# Films that contain rubidium: mean nearest-neighbour distance and minimum direct gap

Here are 9 films that contain rubidium, each with its mean nearest-neighbour distance and minimum direct gap. None of these numbers is measured. They come from PBE calculations that I ran in Quantum ESPRESSO.

```
crystal,crystal structure,film,mean nearest-neighbour distance (Å),minimum direct gap (eV)
RbNaTiF6(110),F-43m,9.0 Å,2.0335,4.252
RbKGeF6(11-20),P3m1,11.7 Å,2.0346,5.312
CsRbGeF6(110),F-43m,12.7 Å,2.1044,5.817
RbLaO2(11-20),R-3m,7.5 Å,2.4131,2.039
RbNaS(111),–,"9 Å, Na at the surface",3.3039,1.851
RbKS(111),–,"9 Å, K at the surface",3.3538,2.050
Rb2S(111),antifluorite,13.6 Å,3.3897,1.926
Rb2BrCl(110),P4/mmm,5.8 Å,3.3978,3.881
RbAu(110),CsCl type,8.9 Å,3.5931,1.174
```

If I sort the table by minimum direct gap, CsRbGeF6(110) comes out on top at 5.817 eV and RbAu(110) at the bottom at 1.174 eV. As a rule of thumb, the mean nearest-neighbour distance and the minimum direct gap pull in opposite directions here: where the mean nearest-neighbour distance is larger, the minimum direct gap tends to be smaller. The tendency does not hold for Rb2BrCl(110) compared with RbNaS(111). Although the mean nearest-neighbour distance of Rb2BrCl(110) is larger (3.3978 Å against 3.3039 Å), its minimum direct gap, 3.881 eV, is larger than the 1.851 eV of RbNaS(111). Nearly equal mean nearest-neighbour distances need not mean similar minimum direct gaps. Rb2S(111) has 3.3897 Å and 1.926 eV, Rb2BrCl(110) has 3.3978 Å and 3.881 eV. The 3 crystals that contain fluorine have a mean minimum direct gap of 5.127 eV, the others one of 2.153 eV.